For 10 films that contain copper, the work function and surface energy were computed with PBEsol. The program used was Quantum ESPRESSO 7.5. The table summarises the results.

```
crystal         crystal structure    film  work function (eV)  surface energy (J/m²)
In4Cu(110)                   Ccce   5.5 Å                 4.2                  0.545
CuSe2(100)                   Pnnm   7.4 Å                 5.0                  0.584
CuO(101)                 P4_2/mmc   5.0 Å                 5.6                  0.607
In2CuAu(10-10)              P-3m1   3.6 Å                 4.1                  0.811
CuSn(10-10)             NiAs type   7.1 Å                 4.2                  0.992
La2CuO4(100)               I4/mmm   7.9 Å                 4.6                  1.075
ZnAl4Cu(100)                 I422  12.2 Å                 4.4                  1.209
AlCuAg2(11-20)               P3m1   7.1 Å                 4.4                  1.244
HfCuGe(001)                I4/mmm  13.3 Å                 3.5                  1.966
NiCu5(110)                 P4/mmm   5.3 Å                 4.8                  1.992
```

The work function ranges from 3.5 eV for HfCuGe(001) to 5.6 eV for CuO(101). In this table, work function and surface energy show no clear relation to each other.